**Computed maximum atomic spin moment and band gap of selected crystals of space group R-3**

Using the unnamed code at the r2SCAN+rVV10 level, we calculated the maximum atomic spin moment and band gap of 8 crystals of space group R-3. The values are listed below. The crystal structures had been relaxed with PBE before these calculations were carried out. No calculation was needed for the mean atomic mass, which is obtained from the formula.

| crystal | max. spin moment of an atom (μB) | band gap (eV) | mean atomic mass (u) |
|---|---|---|---|
| VMnB2Se6 | 4.3 | 0.0 | 60 |
| NiPtF6 | 1.7 | 2.0 | 46 |
| La2AlFeO6 | 3.9 | 1.7 | 46 |
| MnPtF6 | 4.0 | 0.9 | 46 |
| CoSnO3 | 2.6 | 0.4 | 45 |
| VMnB2S6 | 4.1 | 0.0 | 32 |
| TiCoO3 | 2.5 | 0.9 | 31 |
| VMnB2O6 | 4.0 | 0.0 | 22 |

Of the crystals in the table, VMnB2Se6 has the largest maximum atomic spin moment (4.3 μB) and NiPtF6 the smallest maximum atomic spin moment (1.7 μB). The maximum atomic spin moment and the band gap broadly move in opposite directions. A crystal with a larger maximum atomic spin moment will usually have a smaller band gap, though not always. The trend does not hold everywhere. Compare La2AlFeO6 and TiCoO3, with a maximum atomic spin moment of 3.9 μB and 2.5 μB respectively. Although La2AlFeO6 has the larger maximum atomic spin moment, its band gap of 1.7 eV is larger than the 0.9 eV found for TiCoO3. The maximum atomic spin moment increases steadily along the series VMnB2O6 4.0 μB, VMnB2S6 4.1 μB, VMnB2Se6 4.3 μB, in which a single element is replaced by the next one down its group. Averaged over the 4 crystals that contain manganese, the maximum atomic spin moment is 4.1 μB. The remaining crystals average 2.7 μB.